Calculations with PBEsol in CP2K supplied the mean nearest-neighbour distance and effective electron mass for the 9 crystals that contain tin listed here. It should be kept in mind that such calculations say nothing about whether every one of these crystals can be synthesised. Some are known only as theoretical structures.

```
crystal,structure,mean nearest-neighbour distance (Å),electron mass (mₑ)
Ti3SnO8,P-4,1.82,1.82
Sn2Pb3O7,Cmcm,2.21,1.42
SnSiO4,R-3m,1.70,0.51
Hf2GeSnO8,P2,1.96,0.44
BaSrZrSnO6,Pmmm,2.25,0.38
TiSnPb2O6,R3m,2.10,0.35
Ba3Sn2O7,I4/mmm,2.26,0.30
CeSnO4,P4/mmm,2.29,0.22
KLaSn2O6,P4/mmm,2.21,0.17
```

The spread in effective electron mass is bounded by KLaSn2O6, at 0.17 mₑ, and Ti3SnO8, at 1.82 mₑ. A larger effective electron mass usually goes along with a smaller mean nearest-neighbour distance, although the pattern is not strict. The tendency does not hold everywhere. For Sn2Pb3O7, the effective electron mass is 1.42 mₑ, above the 0.44 mₑ of Hf2GeSnO8, but the mean nearest-neighbour distance of Sn2Pb3O7, 2.21 Å, is larger than that of Hf2GeSnO8, 1.96 Å.